For 10 crystals of space group Pm-3m, the lattice parameter a, minimum optical phonon frequency and transverse speed of sound were calculated with SevenNet-l3i5, using SevenNet 0.13.0. The results are given in the table below.

```
crystal  a (Å)  min. optical phonon at Γ (cm⁻¹)  transverse speed of sound (km/s)
La3ZrO   5.083                            45.87                             1.634
Zr3InN4  4.649                           122.50                             3.628
Hf3InN4  4.586                           106.70                             2.868
Ta4CN3   4.430                           -66.16                             2.306
Ti3InN4  4.380                           135.40                             4.331
YTi3N    4.348                            62.53                             2.063
Ta3AlC   4.262                            84.22                             2.433
LaB6     4.155                           126.71                             4.237
Al3NiN   3.900                            83.14                             3.848
VNi3N    3.728                          -123.69                             2.352
```

In most cases, a higher transverse speed of sound goes together with a higher minimum optical phonon frequency. Compare Al3NiN and Hf3InN4: the transverse speed of sound is higher for Al3NiN (3.848 km/s as opposed to 2.868 km/s), yet the minimum optical phonon frequency of Al3NiN is lower, at 83.14 cm⁻¹ against 106.70 cm⁻¹. A further exception appears for VNi3N and La3ZrO. Although the transverse speed of sound of VNi3N (2.352 km/s) is higher than that of La3ZrO (1.634 km/s), the minimum optical phonon frequency of VNi3N, -123.69 cm⁻¹, is lower than the 45.87 cm⁻¹ found for La3ZrO. The mean minimum optical phonon frequency is 121.53 cm⁻¹ for the 3 crystals that contain indium, and 30.37 cm⁻¹ for all the others. The series Ti3InN4 135.40 cm⁻¹, Zr3InN4 122.50 cm⁻¹, Hf3InN4 106.70 cm⁻¹ differs only in one element, taken further down the same group each time. Along it, the minimum optical phonon frequency decreases steadily.

The phonon table lists imaginary frequencies as negative numbers. A structure with one or more of them is not stable in the form shown.